This table holds the effective hole mass, effective electron mass and density of 12 crystals that contain oxygen, calculated with r2SCAN+D3(BJ) in VASP.

| crystal | structure | hole mass (mₑ) | electron mass (mₑ) | density (g/cm³) |
|---|---|---|---|---|
| SO2 | P4_12_12 | 2.265 | 3.47 | 1.85 |
| ZnCdSn2O4 | Imm2 | 0.623 | 2.47 | 6.05 |
| As2O3 | Fd-3m | 3.217 | 1.31 | 4.05 |
| Si2H2O3 | R-3 | 5.691 | 1.25 | 2.11 |
| Ge3Sb2O9 | P6_3/m | 1.522 | 1.05 | 4.87 |
| ZrHfMo4O16 | C2/m | 2.198 | 1.04 | 4.75 |
| Ba3PbO4 | Amm2 | 0.437 | 0.99 | 6.98 |
| Ge3Bi2O9 | P6_3/m | 1.466 | 0.86 | 6.27 |
| Si3GeO8 | P3 | 1.919 | 0.62 | 2.48 |
| Sb2O3 | Fd-3m | 2.145 | 0.56 | 5.73 |
| SnO | Pmn2_1 | 0.722 | 0.35 | 5.83 |
| Bi4Te3O3 | R3m | 0.253 | 0.23 | 8.70 |

On the whole, the effective hole mass is smaller where the density is higher. An exception is ZrHfMo4O16: its density is higher than that of Si3GeO8 (4.75 g/cm³ against 2.48 g/cm³), yet its effective hole mass is larger (2.198 mₑ against 1.919 mₑ). Bi4Te3O3 has the highest density in the table, 8.70 g/cm³, and SO2 has the lowest density, 1.85 g/cm³.